Listed here are 6 crystals of two elements with their degree of spin polarisation near the Fermi level, bulk modulus and shear modulus. These are calculated values, obtained with PBE in CP2K 2026.2, not measurements.

| crystal | degree of spin polarisation (%) | bulk modulus (GPa) | shear modulus (GPa) |
|---|---|---|---|
| MnCd (CsCl type) | 60 | 65 | 19.73 |
| CrTe (rock salt) | 100 | 69 | 34.12 |
| TiAg3 (Cu3Au type) | 58 | 93 | 19.94 |
| TiCo (CsCl type) | 63 | 95 | 61.46 |
| MnPd (P4/mmm) | 32 | 135 | 50.50 |
| Co3Mo (Cu3Au type) | 12 | 259 | 144.62 |

Broadly, the degree of spin polarisation near the Fermi level moves against the bulk modulus: a higher bulk modulus mostly goes with a lower degree of spin polarisation near the Fermi level. One exception is CrTe. Its bulk modulus is higher than that of MnCd (69 GPa against 65 GPa), yet its degree of spin polarisation near the Fermi level is higher (100 % against 60 %). The degree of spin polarisation near the Fermi level ranges from 12 % for Co3Mo to 100 % for CrTe.